# Results for crystals of space group P-4m2 that contain germanium: effective hole mass, formation energy and minimum direct gap

We calculated the effective hole mass, formation energy and minimum direct gap of 8 crystals of space group P-4m2 that contain germanium with r2SCAN, using VASP. The values are collected below.

```
crystal        hole mass (mₑ)  formation energy (eV/atom)  minimum direct gap (eV)
Si14GeSn                0.213                       0.045                    0.500
Ti2NiPtGe2              0.699                      −0.848                    0.743
Hf2NiPtGe2              0.399                      −0.935                    0.749
Zr2NiPtGe2              0.456                      −0.980                    0.836
Hf4SiGeSn2O16           1.470                      −2.895                    3.972
Hf3GeO8                 1.421                      −3.219                    1.698
Zr2Hf4SiGeO16           3.007                      −3.331                    4.475
Hf4Ti2SiGeO16           5.424                      −3.358                    4.288
```

Crystals with a larger effective hole mass mostly have a larger minimum direct gap as well. Compare Ti2NiPtGe2 and Hf2NiPtGe2: the effective hole mass of Ti2NiPtGe2 is larger (0.699 mₑ against 0.399 mₑ), while its minimum direct gap of 0.743 eV is smaller than the 0.749 eV of Hf2NiPtGe2. The 4 crystals that contain oxygen have a mean effective hole mass of 2.831 mₑ, the others one of 0.442 mₑ.